For 6 crystals of space group R-3m that contain boron, the density, band gap and mean nearest-neighbour distance were calculated with rev-vdW-DF2 using VASP, and the table gives the results.

| crystal | density (g/cm³) | band gap (eV) | mean nearest-neighbour distance (Å) |
|---|---|---|---|
| YHf2B6 | 8.98 | 0.00 | 2.067 |
| Y2HfB6 | 6.93 | 0.00 | 2.092 |
| BTe | 5.56 | 1.26 | 1.993 |
| CrBC | 5.39 | 0.00 | 1.782 |
| BSe | 4.55 | 1.76 | 1.892 |
| BS | 2.62 | 1.96 | 1.825 |

- Down the group, the band gap falls without a break: BS 1.96 eV, BSe 1.76 eV, BTe 1.26 eV.
- Where the band gap is larger, the density is usually lower.
- BTe and CrBC run against this tendency: BTe has the larger band gap (1.26 eV against 0.00 eV), yet its density is higher, 5.56 g/cm³ against 5.39 g/cm³.